# Band gaps across crystals that contain oxygen

The band gaps below were calculated for 11 crystals that contain oxygen with LDA, using CP2K 2026.2. The geometries used here were relaxed with r2SCAN beforehand. The mean atomic mass follows from the formula alone and was not calculated.

| crystal | band gap (eV) | mean atomic mass (u) |
|---|---|---|
| YSc3O6 (Pmn2_1) | 2.46 | 32.0 |
| CaGaO (P4/nmm) | 0.00 | 41.9 |
| Sc2TiInO6 (R3) | 0.00 | 34.9 |
| CaCO3 (P321) | 4.89 | 20.0 |
| YB3O6 (Ibam) | 4.76 | 21.7 |
| CuScO2 (R-3m) | 2.15 | 35.1 |
| La2MoO2 (I4/mmm) | 0.00 | 81.2 |
| K2Na2I2O (I4/mmm) | 1.26 | 56.3 |
| Al2O3 (Ia-3) | 5.45 | 20.4 |
| Y3O (P6_322) | 0.00 | 70.7 |
| LaYAl2O6 (P4/mmm) | 2.95 | 37.8 |

Where the mean atomic mass is higher, the band gap is usually smaller. K2Na2I2O and Sc2TiInO6 are an exception. With 56.3 u against 34.9 u, K2Na2I2O has the higher mean atomic mass, yet its band gap of 1.26 eV is larger than the 0.00 eV of Sc2TiInO6.

Measured band gaps are usually larger than those calculated with LDA.